Electronic permittivity and mean nearest-neighbour distance of crystals that contain nitrogen

For 10 crystals that contain nitrogen, the table gives electronic permittivity and mean nearest-neighbour distance. The values come from PBEsol calculations run in the unnamed code.

| crystal | electronic relative permittivity | mean nearest-neighbour distance (Å) |
|---|---|---|
| CuAg2SeC3S2N3 (Cm) | 4.2 | 1.53 |
| ScAl2B2N5 (R3m) | 5.7 | 1.72 |
| Si3N4 (I-43d) | 4.7 | 1.75 |
| Si2GeN4 (Pm) | 4.6 | 1.75 |
| ScAl3Ga2N6 (Cm) | 5.6 | 1.92 |
| Sc3AlIn2N6 (P31m) | 6.6 | 2.02 |
| MgGePN (P3m1) | 8.0 | 2.02 |
| Y3Al3In2N8 (Cm) | 8.6 | 2.17 |
| YSc2Al2N5 (R-3m) | 8.9 | 2.17 |
| Sc2GaIn2N5 (R3m) | 9.4 | 2.23 |

At the top of the range in mean nearest-neighbour distance stands Sc2GaIn2N5 with 2.23 Å. At the bottom stands CuAg2SeC3S2N3 with 1.53 Å. Crystals with a higher electronic permittivity mostly have a larger mean nearest-neighbour distance as well. The trend does not hold for ScAl2B2N5 and Si3N4. Although the electronic permittivity of ScAl2B2N5 is higher (5.7 versus 4.7), its mean nearest-neighbour distance is smaller (1.72 Å versus 1.75 Å).